# Crystals of four elements: densities of states near the Fermi level

We calculated the densities of states near the Fermi level of 13 crystals of four elements. The method was r2SCAN, and the program was VASP 6.6.1. The geometries used here come from an earlier relaxation with rev-vdW-DF2. The column for mean atomic mass needs no calculation. The formula of each crystal determines it.

| crystal | mean atomic mass (u) | DOS within 0.2 eV of the Fermi level (states/eV per atom) |
|---|---|---|
| Si2Te5SeC (P3m1) | 87.2 | 0.12 |
| GaSbTeSe2 (Cm) | 95.4 | 0.12 |
| Cd2Sn2Te3Se (Pmm2) | 115.5 | 0.17 |
| WSnSeS3 (P3m1) | 79.6 | 0.20 |
| HfSi4Ge2C3 (R3m) | 47.2 | 0.23 |
| CuGeSn2O4 (Cm) | 54.7 | 0.26 |
| InBSbP (R3m) | 69.6 | 0.30 |
| ReMoTeSe3 (P3m1) | 107.8 | 0.36 |
| VMoP2I2 (P-6m2) | 77.1 | 0.42 |
| HfVTe2S2 (P2/m) | 91.5 | 0.42 |
| Ti2Si3Sn2C3 (R3m) | 45.3 | 0.43 |
| TaWTe3Se (P3m1) | 137.8 | 0.53 |
| TaReSe2S2 (P-6m2) | 98.2 | 0.68 |

No clear trend links the mean atomic mass to the density of states near the Fermi level here.